Calculated maximum gap near the Fermi level and defect formation energy of point defects in crystals that contain germanium

This table brings together 10 point defects in crystals that contain germanium and reports their maximum gap near the Fermi level and defect formation energy, which we compute with PBEsol in ABINIT.

| crystal | crystal structure | defect | max. gap near the Fermi level (eV) | defect formation energy (eV) |
|---|---|---|---|---|
| SiGe2SnO8 | Immm | O vacancy (next to 1 Ge, 1 Si and 1 Sn), cell of 35 atoms | 1.770 | 4.42 |
| Si2GeO6 | C2 | O vacancy (site 3 of 3), cell of 35 atoms | 4.573 | 4.11 |
| HfSi4GeN8 | I-4 | H interstitial, cell of 29 atoms | 1.446 | 1.28 |
| Si5Ge2 | R-3m | Ge-on-Si antisite (site 2 of 5), cell of 42 atoms | 0.444 | -0.01 |
| SiGe3Sn2N8 | C2/m | Ge vacancy (6-fold site), cell of 27 atoms | 0.579 | 6.83 |
| SiGeSn2O8 | Immm | O vacancy (next to 1 Si and 2 Sn), cell of 23 atoms | 1.162 | 3.85 |
| Si3GeO8 | C2/m | O vacancy (site 1 of 3), cell of 35 atoms | 3.892 | 5.36 |
| Ge3N4 | I-43d | Li interstitial, cell of 29 atoms | 1.786 | 2.35 |
| Ga4GeO8 | C2/m | O vacancy (next to 1 Ga and 2 Ge), cell of 25 atoms | 2.418 | 4.29 |
| Ge2SiN4 | Cc | Ge-on-Si antisite, cell of 28 atoms | 2.548 | 2.35 |

- The maximum gap near the Fermi level varies from crystal to crystal without any evident link to the defect formation energy.
- Averaged over the 3 crystals that contain tin, the defect formation energy comes to 5.03 eV, compared with 2.82 eV for the rest.
- Of all entries, the Ge vacancy in SiGe3Sn2N8 shows the highest defect formation energy (6.83 eV), while the Ge-on-Si antisite in Si5Ge2 shows the lowest (-0.01 eV).